**Point defects in crystals that contain nitrogen: gap between filled and empty levels and defect formation energy**

Using PBEsol in VASP 6.6.1, gap between filled and empty levels and defect formation energy were calculated for 10 point defects in crystals that contain nitrogen, and the table gives the results.

<table>
<tr><th>crystal</th><th>crystal structure</th><th>defect</th><th>gap between filled and empty levels (eV)</th><th>defect formation energy (eV)</th></tr>
<tr><td>ZnN2O6</td><td>Pa-3</td><td>O vacancy, cell of 35 atoms</td><td>2.817</td><td>1.453</td></tr>
<tr><td>YScAl2N4</td><td>P2/m</td><td>Al-on-Sc antisite, cell of 32 atoms</td><td>0.807</td><td>1.900</td></tr>
<tr><td>Sc3GaInN5</td><td>Cm</td><td>N interstitial, cell of 31 atoms</td><td>0.234</td><td>2.541</td></tr>
<tr><td>Ge2SiN4</td><td>Cc</td><td>N interstitial, cell of 29 atoms</td><td>0.134</td><td>3.555</td></tr>
<tr><td>ScAl2In3N6</td><td>P3m1</td><td>In vacancy (site 2 of 3), cell of 35 atoms</td><td>0.041</td><td>6.217</td></tr>
<tr><td>Ga2InAs2N</td><td>P3m1</td><td>In-on-Ga antisite (next to 4 As), cell of 24 atoms</td><td>0.000</td><td>0.709</td></tr>
<tr><td>Al2Ga4P3N3</td><td>P3m1</td><td>P vacancy (site 2 of 3), cell of 35 atoms</td><td>0.000</td><td>1.324</td></tr>
<tr><td>Ge3N4</td><td>P31c</td><td>H interstitial, cell of 29 atoms</td><td>0.000</td><td>1.391</td></tr>
<tr><td>Sc5GaN6</td><td>C2/m</td><td>N vacancy (site 2 of 2), cell of 35 atoms</td><td>0.000</td><td>3.056</td></tr>
<tr><td>YSc3In2N6</td><td>Pmm2</td><td>Sc vacancy (site 3 of 3), cell of 23 atoms</td><td>0.000</td><td>9.003</td></tr>
</table>

In this table the defect formation energy and the gap between filled and empty levels show no clear relation. Here every defect is neutral, and atoms are taken from or added to the pure elements.